Below are 6 films that contain chromium with their work function and maximum atomic spin moment. All values were calculated with vdW-DF-cx in SIESTA 5.4.2. Bear in mind that the structures were relaxed with a different method, PBEsol, before these runs.

```
crystal          crystal structure                     film  work function (eV)  max. spin moment of an atom (μB)
VCrSe2(10-10)                P-3m1                    6.3 Å               4.457                              3.30
CrAgS2(11-20)                  R3m                    5.2 Å               5.007                              3.16
CrAgTeSe(11-20)                R3m                    8.6 Å               5.147                              3.16
CrAg2O2(10-10)                   –  10 Å, Ag at the surface               4.428                              2.59
Nb4CrN5(110)                I4/mmm                    8.6 Å               3.159                              2.54
Nb5Mn3Cr2(010)                   –  11 Å, Cr at the surface               4.327                              1.48
```

There is a general tendency for the work function to be larger where the maximum atomic spin moment is larger. Take VCrSe2(10-10) and CrAgTeSe(11-20), which do not fit: the maximum atomic spin moment of VCrSe2(10-10) is larger (3.30 μB, against 3.16 μB for CrAgTeSe(11-20)), whilst its work function is smaller (4.457 eV, against 5.147 eV). Compare CrAg2O2(10-10) and Nb4CrN5(110): nearly equal in maximum atomic spin moment (2.59 μB, 2.54 μB), yet clearly apart in work function (4.428 eV, 3.159 eV). The work function is largest for CrAgTeSe(11-20), at 5.147 eV, and smallest for Nb4CrN5(110), at 3.159 eV.